### Work function and density of states near the Fermi level across films with (100) faces, computed values

Each of the 13 films with (100) faces in the table was calculated with r2SCAN in the unnamed plane-wave code, and the columns give the work function and density of states near the Fermi level that came out. We did not relax the structures with the same method. They had been relaxed with PBEsol before these calculations.

| crystal | crystal structure | film | work function (eV) | DOS within 0.2 eV of the Fermi level (states/eV per atom) |
|---|---|---|---|---|
| IrRu(100) | C2/m | 13.2 Å | 5.28 | 1.01 |
| YGa3Pt(100) | I-4m2 | 4.1 Å | 4.21 | 0.65 |
| Co3Pd2PtO6(100) | C2/m | 14.7 Å | 4.93 | 0.28 |
| Ni4BiAs3(100) | Imm2 | 5.5 Å | 4.61 | 0.43 |
| Hf3Ge2(100) | P4/mbm | 14.2 Å | 3.90 | 0.68 |
| TaWMo(100) | Fmm2 | 4.8 Å | 3.98 | 1.27 |
| Ti2Si3Ge(100) | C2 | 6.3 Å | 4.25 | 0.58 |
| TaW(100) | – | 8 Å, Ta at the surface | 3.99 | 0.98 |
| AlGaNi4Re2(100) | C2/m | 3.5 Å | 4.70 | 1.20 |
| TiNiSi(100) | Pnma | 12.2 Å | 4.78 | 0.45 |
| VO2(100) | P4_2/mnm | 11.3 Å | 5.97 | 0.33 |
| TiO(100) | C2/m | 5.3 Å | 2.74 | 0.57 |
| ZrHfSi2(100) | Pmn2_1 | 7.5 Å | 3.53 | 0.39 |

The highest density of states near the Fermi level belongs to TaWMo(100) (1.27 states/eV per atom), the lowest density of states near the Fermi level to Co3Pd2PtO6(100) (0.28 states/eV per atom). Knowing the density of states near the Fermi level of a crystal in this table tells you little about its work function. Of the crystals in the table, 3 contain oxygen. Their mean density of states near the Fermi level is 0.39 states/eV per atom, while the others have a mean of 0.76 states/eV per atom.